Table of maximum shift of a host atom and gap between filled and empty levels: point defects in crystals that contain zinc

PBEsol calculations in VASP 6.6.1 gave the maximum shift of a host atom and gap between filled and empty levels listed here for 11 point defects in crystals that contain zinc.

| crystal | crystal structure | defect | max. shift of a host atom (Å) | gap between filled and empty levels (eV) |
|---|---|---|---|---|
| ZnHgSeSO8 | Pm | H interstitial, cell of 25 atoms | 0.6 | 0.000 |
| Zn4TeSe2S | P-42m | S-on-Se antisite, cell of 32 atoms | 0.1 | 1.000 |
| Zn4Cd2Te3Se3 | P3m1 | Zn vacancy (site 1 of 4), cell of 35 atoms | 0.3 | 0.000 |
| Zn3Cd2S5 | R3m | S vacancy (site 2 of 5), cell of 29 atoms | 0.8 | 1.345 |
| Ca2ZnN2 | I4/mmm | H interstitial, cell of 26 atoms | 0.2 | 0.000 |
| MgZnGa4O8 | F-43m | O vacancy (next to 3 Ga and 1 Zn), cell of 27 atoms | 0.3 | 1.233 |
| ZrZnO3 | R3c | Zr vacancy, cell of 39 atoms | 0.5 | 0.000 |
| Zn3Hg2SeS4 | R3m | Zn-on-Hg antisite (next to 4 S), cell of 30 atoms | 0.2 | 0.532 |
| Zn6TeSe3S2 | P3m1 | Zn vacancy (site 5 of 6), cell of 35 atoms | 0.3 | 0.000 |
| Zn2CdHgS4 | P3m1 | Hg vacancy, cell of 31 atoms | 0.3 | 0.000 |
| MgZnCd2O4 | P3m1 | Zn interstitial, cell of 33 atoms | 1.6 | 0.000 |

The largest maximum shift of a host atom belongs to the Zn interstitial in MgZnCd2O4 (1.6 Å), the smallest to the S-on-Se antisite in Zn4TeSe2S (0.1 Å). In this table, gap between filled and empty levels and maximum shift of a host atom show no clear relation. The 4 crystals that contain cadmium average 0.8 Å in maximum shift of a host atom, the others 0.3 Å.